The 12 crystals of four elements considered here were each calculated with PBE, using the unnamed plane-wave code, and their volume per atom, density and formation energy are collected in the table.

| crystal | structure | volume per atom (Å³) | density (g/cm³) | formation energy (eV/atom) |
|---|---|---|---|---|
| Sn2Pb2N3F3 | Pmmm | 15.3 | 8.16 | -0.51 |
| Zr2HfNbO8 | Amm2 | 11.3 | 7.10 | -3.10 |
| YPd3I2N2 | Cc | 23.3 | 6.16 | -0.18 |
| KScAl2Au2 | Cm | 22.5 | 6.55 | -0.25 |
| MgZnCd4O6 | P3m1 | 15.3 | 5.74 | -1.30 |
| Ba2RuSnO6 | Fm-3m | 13.9 | 7.03 | -1.90 |
| NaSr2Ta3O10 | P4/mmm | 14.9 | 6.29 | -2.85 |
| HfTi4V2N7 | R3m | 9.7 | 7.00 | -1.46 |
| AlGaAsN | R3m | 16.2 | 4.75 | -0.20 |
| Ge3Bi2Te3Se3 | C2/m | 29.5 | 6.42 | -0.11 |
| LaScTa2Se8 | Cm | 28.5 | 5.72 | -1.01 |
| VGeSnC | Pmm2 | 19.1 | 5.53 | 0.53 |

For most pairs of crystals in the table, the one with the larger volume per atom also has the higher formation energy. An exception is LaScTa2Se8. Its volume per atom (28.5 Å³) is larger than that of AlGaAsN (16.2 Å³), yet its formation energy, -1.01 eV/atom, is lower than the -0.20 eV/atom of AlGaAsN. Among the crystals in the table, VGeSnC has the highest formation energy, at 0.53 eV/atom, and Zr2HfNbO8 has the lowest formation energy, at -3.10 eV/atom.